**Computed formation energy, elastic constant C11 and Debye temperature of crystals of space group P3m1 that contain sulfur**

Calculations with MACE-MPA-0 in MACE 0.3.16 supplied the formation energy, elastic constant C11 and Debye temperature shown here for 8 crystals of space group P3m1 that contain sulfur. The mean atomic mass needs no calculation beyond the formula itself.

```
crystal	formation energy (eV/atom)	C11 (GPa)	mean atomic mass (u)	elastic Debye temperature (K)
Zn3HgTe2S2	-0.4397	53.84	89.5	156.79
Mg4TeS3	-1.2467	67.44	40.1	275.87
MgHg3S3O	-0.5450	69.50	92.3	163.97
Mg6TeS5	-1.3101	70.12	36.1	289.69
Mg8TeSe3S4	-1.2699	73.40	42.9	276.86
Zn2HgSeS2	-0.5311	81.90	79.1	223.38
Zn2CdHgS4	-0.5692	82.08	71.5	234.57
Zn4TeS3	-0.6817	88.36	60.7	274.00
```

At 88.36 GPa, the elastic constant C11 of Zn4TeS3 is the highest listed. Zn3HgTe2S2 sits at the other end with 53.84 GPa. Sorted by elastic constant C11, the crystals fall in no recognizable order of Debye temperature. Similar elastic constant C11 need not mean similar Debye temperature: MgHg3S3O (69.50 GPa, 163.97 K) and Mg6TeS5 (70.12 GPa, 289.69 K) show this.